The following table gives calculated values for 13 films with (001) faces. The electron affinity, minimum direct gap, ionisation energy and surface energy were computed with PBE, and all runs were performed with GPAW 26.7.0.

<table>
<tr><th>crystal</th><th>crystal structure</th><th>film</th><th>electron affinity (eV)</th><th>minimum direct gap (eV)</th><th>ionisation energy (eV)</th><th>surface energy (J/m²)</th></tr>
<tr><td>BaF2(001)</td><td>Pnma</td><td>8.0 Å</td><td>1.06</td><td>6.021</td><td>6.9</td><td>0.369</td></tr>
<tr><td>Na3HF2(001)</td><td>C2/m</td><td>12.7 Å</td><td>0.77</td><td>3.880</td><td>4.7</td><td>0.352</td></tr>
<tr><td>YNbO4(001)</td><td>P2/c</td><td>8.0 Å</td><td>3.61</td><td>3.667</td><td>7.2</td><td>0.790</td></tr>
<tr><td>HfO2(001)</td><td>Pbca</td><td>5.1 Å</td><td>4.31</td><td>2.900</td><td>7.1</td><td>1.542</td></tr>
<tr><td>YVO4(001)</td><td>I4_1/a</td><td>11.3 Å</td><td>4.64</td><td>2.640</td><td>7.3</td><td>0.613</td></tr>
<tr><td>CaSe(001)</td><td>rock salt</td><td>17.9 Å</td><td>2.61</td><td>2.189</td><td>4.8</td><td>0.366</td></tr>
<tr><td>ZnO(001)</td><td>rock salt</td><td>8.7 Å</td><td>4.51</td><td>1.980</td><td>5.2</td><td>0.619</td></tr>
<tr><td>CsI3(001)</td><td>Pnma</td><td>15.7 Å</td><td>4.15</td><td>1.933</td><td>6.1</td><td>0.054</td></tr>
<tr><td>Na3AsS4(001)</td><td>P-42_1c</td><td>10.8 Å</td><td>4.16</td><td>1.822</td><td>6.0</td><td>0.246</td></tr>
<tr><td>TiWO4(001)</td><td>P2/c</td><td>4.9 Å</td><td>4.34</td><td>1.047</td><td>5.3</td><td>0.711</td></tr>
<tr><td>SnS2(001)</td><td>Fd-3m</td><td>10.6 Å</td><td>5.10</td><td>0.904</td><td>6.0</td><td>0.295</td></tr>
<tr><td>SnO2(001)</td><td>Pbcn</td><td>5.3 Å</td><td>6.51</td><td>0.830</td><td>7.3</td><td>1.236</td></tr>
<tr><td>OsS2(001)</td><td>Pa-3</td><td>5.7 Å</td><td>4.41</td><td>0.550</td><td>4.9</td><td>1.312</td></tr>
</table>

In general, the larger the minimum direct gap, the smaller the electron affinity, with some exceptions. YVO4(001) and Na3AsS4(001) form an exception: the larger minimum direct gap belongs to YVO4(001) (2.640 eV, compared with 1.822 eV), whereas its electron affinity (4.64 eV) is larger than that of Na3AsS4(001) (4.16 eV).

Of the crystals in the table, BaF2(001) has the largest minimum direct gap, at 6.021 eV, and OsS2(001) the smallest, at 0.550 eV. A distinction can be drawn between the 3 crystals that contain sulfur, with a mean minimum direct gap of 1.092 eV, and the rest, with 2.709 eV.